## The maximum zone-centre phonon frequency without LO shift and mean nearest-neighbour distance of crystals that contain indium

VASP was used to compute the maximum zone-centre phonon frequency without LO shift and mean nearest-neighbour distance of 10 crystals that contain indium with LDA. The table collects the results.

| crystal | structure | max. phonon at Γ, no LO shift (cm⁻¹) | mean nearest-neighbour distance (Å) |
|---|---|---|---|
| In2Au | CdI2 type | 150.09 | 2.79 |
| In2SbN | P-4m2 | 452.58 | 2.41 |
| GaIn3Se4 | I-42m | 253.74 | 2.65 |
| Al2InBAs4 | Pm | 576.34 | 2.28 |
| LiInO | P4/mmm | 375.51 | 2.12 |
| AlIn3P4 | P-43m | 401.22 | 2.43 |
| In4Sb3P | P-43m | 281.35 | 2.66 |
| Sc3InN4 | Pm-3m | 544.67 | 2.24 |
| In2SeS | R3m | 266.97 | 2.56 |
| AlIn2N3 | P-3m1 | 619.03 | 2.18 |

Sort the crystals by maximum zone-centre phonon frequency without LO shift, and the mean nearest-neighbour distance mostly falls as you go. Al2InBAs4 and LiInO go against the trend. The maximum zone-centre phonon frequency without LO shift is 576.34 cm⁻¹ for Al2InBAs4 and 375.51 cm⁻¹ for LiInO. But the mean nearest-neighbour distance is 2.28 Å for Al2InBAs4 and 2.12 Å for LiInO, so it is larger for Al2InBAs4. The mean nearest-neighbour distance ranges from 2.12 Å for LiInO up to 2.79 Å for In2Au.